**Calculated maximum atomic spin moment and maximum shift of a host atom of indium vacancies**

We ran PBEsol calculations in Quantum ESPRESSO for 17 indium vacancies. The table shows the resulting maximum atomic spin moment and maximum shift of a host atom.

| crystal | crystal structure | defect | max. spin moment of an atom (μB) | max. shift of a host atom (Å) |
|---|---|---|---|---|
| InN | zinc blende | In vacancy, cell of 31 atoms | 0.5 | 0.235 |
| GaInCdO4 | R3m | In vacancy, cell of 27 atoms | 0.4 | 0.323 |
| In6As5P | P3m1 | In vacancy (site 1 of 6), cell of 35 atoms | 0.1 | 0.556 |
| AlGaInP3 | Imm2 | In vacancy, cell of 29 atoms | 0.1 | 0.437 |
| InGaZnO4 | R3m | In vacancy, cell of 27 atoms | 0.4 | 0.276 |
| ScInCu2O4 | P-3m1 | In vacancy, cell of 31 atoms | 0.2 | 0.302 |
| LiTi2InO6 | R3 | In vacancy, cell of 39 atoms | 0.4 | 0.406 |
| ZnIn4CdO8 | F-43m | In vacancy, cell of 27 atoms | 0.4 | 0.262 |
| Mn6GaInC2 | Fm-3m | In vacancy, cell of 39 atoms | 1.8 | 0.031 |
| AlIn3O6 | R3 | In vacancy (site 2 of 3), cell of 39 atoms | 0.4 | 0.356 |
| AlGaInN3 | Imm2 | In vacancy, cell of 29 atoms | 0.5 | 0.116 |
| AlInO3 | P6_3/mmc | In vacancy, cell of 29 atoms | 0.3 | 0.231 |
| Al3InO6 | R3 | In vacancy, cell of 39 atoms | 0.4 | 0.244 |
| InAlN2 | Cm | In vacancy, +1% biaxial strain in the (10-10) plane, cell of 31 atoms | 0.5 | 0.268 |
| TiInF4 | P-43m | In vacancy, cell of 23 atoms | 0.5 | 0.097 |
| GaInN2 | P-4m2 | In vacancy, cell of 31 atoms | 0.5 | 0.143 |
| In2O3 | Ia-3 | In vacancy (site 2 of 2), cell of 39 atoms | 0.3 | 0.215 |

The In vacancy in In6As5P has the largest maximum shift of a host atom, at 0.556 Å. The In vacancy in Mn6GaInC2 has the smallest maximum shift of a host atom, at 0.031 Å. Crystals with a larger maximum atomic spin moment mostly have a smaller maximum shift of a host atom. The In vacancy in InAlN2 is an exception. Its maximum atomic spin moment is larger than that of the In vacancy in In2O3 (0.5 μB against 0.3 μB), but its maximum shift of a host atom is larger (0.268 Å against 0.215 Å).